## Results for crystals of space group P1, effective hole mass, volume per atom and minimum direct gap

With r2SCAN in VASP, the effective hole mass, volume per atom and minimum direct gap were calculated for 11 crystals of space group P1. The results are listed in the table.

```
crystal,hole mass (mₑ),volume per atom (Å³),minimum direct gap (eV)
Mg4Si3GeN8,1.56,10.854,4.726
HfTi7O16,1.59,11.029,2.799
Mg3ZnSi2Sn2O12,2.51,11.136,3.159
Cd4Si3GeN8,1.06,12.213,2.302
TaNbO5,2.03,12.878,3.202
Ta2SbAsO8,1.22,13.303,2.980
Si5Ge7P16,0.68,21.166,0.530
Zn2Si2SbAsP2,0.21,21.445,1.105
CdHg5S6,1.45,24.589,1.632
Al2CuAgTe4,0.31,29.171,0.383
CdHg5Te6,0.58,32.521,0.976
```

The minimum direct gap ranges from 0.383 eV for Al2CuAgTe4 to 4.726 eV for Mg4Si3GeN8. The minimum direct gap and the effective hole mass tend to rise together. A larger minimum direct gap is mostly found with a larger effective hole mass. Mg4Si3GeN8 is an exception. Its minimum direct gap is larger than that of Mg3ZnSi2Sn2O12 (4.726 eV against 3.159 eV). Yet its effective hole mass, 1.56 mₑ, is smaller than that of Mg3ZnSi2Sn2O12, 2.51 mₑ. Zn2Si2SbAsP2 and Si5Ge7P16 also go against the tendency. Zn2Si2SbAsP2 has the larger minimum direct gap (1.105 eV against 0.530 eV). Yet its effective hole mass is smaller than that of Si5Ge7P16: 0.21 mₑ against 0.68 mₑ. Of these crystals, 4 contain oxygen. Their mean minimum direct gap is 3.035 eV. For the others, it is 1.665 eV.